**Crystals that contain indium: volume per atom, formation energy and density**

For 7 crystals that contain indium, volume per atom, formation energy and density were calculated with PBEsol using VASP. The results are tabulated below. The mean atomic mass column follows directly from each formula and was not calculated.

```
crystal            volume per atom (Å³)  formation energy (eV/atom)  mean atomic mass (u)  density (g/cm³)
Al2In (P-3m1)                     19.66                       0.101                    56            4.752
ScGaIn2N4 (P-42m)                 14.06                      -0.553                    50            5.910
LiIn2Ge (F-43m)                   21.45                      -0.025                    77            5.983
Ga2In3N5 (Cm)                     13.72                      -0.224                    55            6.704
AlIn3Sb4 (Pm-3m)                  26.48                       0.039                   107            6.729
In3Ag12Au (Pmmm)                  17.47                      -0.056                   115           10.906
InAu (P4/mmm)                     20.00                      -0.126                   156           12.946
```

In most cases, the formation energy increases as the volume per atom does. Against this tendency, LiIn2Ge has a larger volume per atom than Al2In (21.45 Å³ against 19.66 Å³) and still a lower formation energy (-0.025 eV/atom against 0.101 eV/atom). Of the crystals listed, AlIn3Sb4 has the largest volume per atom (26.48 Å³) and Ga2In3N5 the smallest volume per atom (13.72 Å³).